## The formation energy, mean nearest-neighbour distance and density of crystals that contain palladium

Here are 9 crystals that contain palladium with their formation energy, mean nearest-neighbour distance and density. None of these numbers were measured. They come from PBE calculations run in SIESTA 5.4.2.

| crystal | structure | formation energy (eV/atom) | mean nearest-neighbour distance (Å) | density (g/cm³) |
|---|---|---|---|---|
| PdPt3Bi7Sb | R3 | -0.19 | 2.7965 | 11.90 |
| PdPt3BiSb7 | R3 | -0.34 | 2.7284 | 10.01 |
| Zn4AgPd3 | R-3m | -0.31 | 2.6891 | 9.48 |
| BaNiPdAs2 | P2/m | -0.70 | 2.6478 | 7.01 |
| Pd2Pt2Si3Ge | Pm | -0.54 | 2.4661 | 10.05 |
| Ti3NiPd4Si8 | Pm | -0.45 | 2.4459 | 5.99 |
| NiPd2PtSi3Ge | Pm | -0.49 | 2.4196 | 8.65 |
| CoPdRuSi6 | I4mm | -0.30 | 2.3946 | 5.39 |
| CaPdH3 | cubic perovskite | -0.59 | 2.0127 | 4.83 |

Crystals with a higher density mostly have a larger mean nearest-neighbour distance as well. The rule is not strict, though. Not every crystal fits. Pd2Pt2Si3Ge has a higher density than Zn4AgPd3, 10.05 g/cm³ against 9.48 g/cm³. Yet its mean nearest-neighbour distance is smaller, 2.4661 Å against 2.6891 Å.

4 crystals in the table contain platinum. Their mean density is 10.15 g/cm³. For the rest, it is 6.54 g/cm³. PdPt3Bi7Sb has the highest density in the table, at 11.90 g/cm³. CaPdH3 has the lowest, at 4.83 g/cm³.